# Crystals that contain tin: elastic constant C33, Young's modulus, minimum optical phonon frequency and volume per atom

For 12 crystals that contain tin, elastic constant C33, Young's modulus, minimum optical phonon frequency and volume per atom were calculated with PET-MAD-S 1.6, using UPET 0.3.1. The table gives the results.

```
crystal     structure  C33 (GPa)  Young's modulus (GPa)  min. optical phonon at Γ (cm⁻¹)  volume per atom (Å³)
Li6WSnS8        P-42m       27.2                     11                             22.9                 27.32
SnPb6Te7         R-3m       52.0                     52                             22.0                 34.80
CdSnPbTe3        P3m1       61.9                     44                             25.9                 31.81
Si2Sn3Pb3        P3m1       82.4                     52                             23.2                 33.45
Ge2SnS3         P-3m1       85.2                     85                           −120.3                 21.48
Li2MgGe2Sn        R3m       91.3                     72                             63.0                 21.10
Ag2SnBi         P-6m2       95.5                     11                             28.8                 23.58
TiSn3S8          R-3m       96.3                     70                             58.6                 22.87
Si3Ge2Sn5         R3m      104.2                     70                             30.9                 27.97
Si4Ge5Sn          I-4      114.9                    107                             97.8                 22.64
HgSnN2            R3m      184.3                     83                             48.4                 16.34
Ge3Sn3N8           R3      311.8                    176                             98.8                 13.19
```

Of all entries, Ge3Sn3N8 shows the highest minimum optical phonon frequency (98.8 cm⁻¹) and Ge2SnS3 the lowest (−120.3 cm⁻¹). Mostly, the minimum optical phonon frequency is higher in crystals whose elastic constant C33 is higher.

Against the trend, Si3Ge2Sn5 has a higher elastic constant C33 than Li2MgGe2Sn, 104.2 GPa against 91.3 GPa, and a minimum optical phonon frequency that is lower, 30.9 cm⁻¹ against 63.0 cm⁻¹. Mean minimum optical phonon frequency: −12.9 cm⁻¹ for the 3 crystals that contain sulfur, 48.8 cm⁻¹ for the others.

The table lists imaginary phonon frequencies as negative numbers. Any such value shows that the structure is not stable in this form. Some of these crystals exist only on paper. Calculations like these cannot tell which of them can be made.